The table lists the maximum gap near the Fermi level and substitution energy of 8 sulfur-doped crystals, calculated with PBEsol in Quantum ESPRESSO.

```json
[
  {"crystal": "K2NaCl3", "crystal structure": "P-3m1", "defect": "S-doped, cell of 24 atoms", "max. gap near the Fermi level (eV)": 3.77, "substitution energy (eV)": 3.57},
  {"crystal": "Al5Ga3P8", "crystal structure": "P3m1", "defect": "S-doped, cell of 32 atoms", "max. gap near the Fermi level (eV)": 1.15, "substitution energy (eV)": 0.20},
  {"crystal": "Mg3Br4F2", "crystal structure": "I4/mmm", "defect": "S-doped, cell of 36 atoms", "max. gap near the Fermi level (eV)": 2.41, "substitution energy (eV)": 2.28},
  {"crystal": "GaP", "crystal structure": "zinc blende", "defect": "S-doped, cell of 32 atoms", "max. gap near the Fermi level (eV)": 1.32, "substitution energy (eV)": 0.63},
  {"crystal": "NaCl", "crystal structure": "Immm", "defect": "S-doped, +0.75% biaxial strain in the (110) plane, cell of 32 atoms", "max. gap near the Fermi level (eV)": 3.62, "substitution energy (eV)": 3.54},
  {"crystal": "Sr2H2BrCl", "crystal structure": "P4mm", "defect": "S-doped, cell of 24 atoms", "max. gap near the Fermi level (eV)": 2.69, "substitution energy (eV)": 2.77},
  {"crystal": "KI", "crystal structure": "Immm", "defect": "S-doped, −2.25% biaxial strain in the (110) plane, cell of 32 atoms", "max. gap near the Fermi level (eV)": 3.30, "substitution energy (eV)": 2.82},
  {"crystal": "RbK2Cl3", "crystal structure": "I4/mmm", "defect": "S-doped, cell of 30 atoms", "max. gap near the Fermi level (eV)": 3.80, "substitution energy (eV)": 3.58}
]
```

Of all entries, S-doped RbK2Cl3 reaches the largest maximum gap near the Fermi level (3.80 eV), while S-doped Al5Ga3P8 shows the smallest (1.15 eV). In this table the substitution energy rises strictly with the maximum gap near the Fermi level, so both give one and the same order. The 4 crystals that contain chlorine have a mean maximum gap near the Fermi level of 3.47 eV, the others a mean of 2.04 eV. The defects are neutral, and their energies refer to atoms exchanged with the pure elements.